Using the unnamed code with PBEsol, the surface energy, density of states near the Fermi level, work function and mean nearest-neighbour distance of 8 films with (100) faces that contain arsenic were calculated, and they are listed in the following table.

```
crystal	crystal structure	film	surface energy (J/m²)	DOS within 0.2 eV of the Fermi level (states/eV per atom)	work function (eV)	mean nearest-neighbour distance (Å)
Ba3LaAs2(100)	Immm	7.0 Å	0.5	0.836	2.437	3.1608
HfTiGa2As2(100)	C2	6.7 Å	1.4	0.683	4.316	2.6418
BaCu2As2(100)	I4/mmm	10.5 Å	0.9	0.519	3.917	2.5573
SrRu2As2(100)	I4/mmm	8.3 Å	1.6	0.830	4.062	2.5550
LaRu2As2(100)	I4/mmm	6.3 Å	1.7	0.765	4.055	2.5297
ScPd7As2(100)	I4/mmm	8.0 Å	1.4	0.410	4.535	2.5128
GaNiPdAs(100)	Pmn2_1	5.2 Å	1.4	0.595	4.604	2.3589
NiRhAs(100)	P4/nmm	8.9 Å	1.8	0.544	4.959	2.3480
```

The mean nearest-neighbour distance of Ba3LaAs2(100), 3.1608 Å, is the largest value in the table, and that of NiRhAs(100), 2.3480 Å, is the smallest. As a tendency, the mean nearest-neighbour distance decreases as the work function increases, so crystals with a larger work function mostly show a smaller mean nearest-neighbour distance. An exception is HfTiGa2As2(100), whose work function of 4.316 eV is larger than that of LaRu2As2(100) (4.055 eV), while its mean nearest-neighbour distance, 2.6418 Å, is larger than that of LaRu2As2(100), 2.5297 Å.